### Density of states near the Fermi level and volume per atom of crystals that contain yttrium

CP2K calculations with optB88-vdW gave the density of states near the Fermi level and volume per atom of the 8 crystals that contain yttrium set out in the table.

```
crystal,structure,DOS within 0.2 eV of the Fermi level (states/eV per atom),volume per atom (Å³)
YS,rock salt,0.44,20.940
YNbCu2Si4,P4mm,0.31,16.264
YPt2Sn,Heusler,0.51,20.244
YVCu2Si4,P4mm,0.40,15.561
YSi,Cmcm,0.52,21.692
LaYC2I2,Cm,0.28,26.918
YPd2Sn,Heusler,0.53,19.935
YHfCu2Si4,P4mm,0.44,16.866
```

Density of states near the Fermi level runs from 0.28 states/eV per atom for LaYC2I2 up to 0.53 states/eV per atom for YPd2Sn. Volume per atom and density of states near the Fermi level do not appear to be connected in any clear way across these crystals.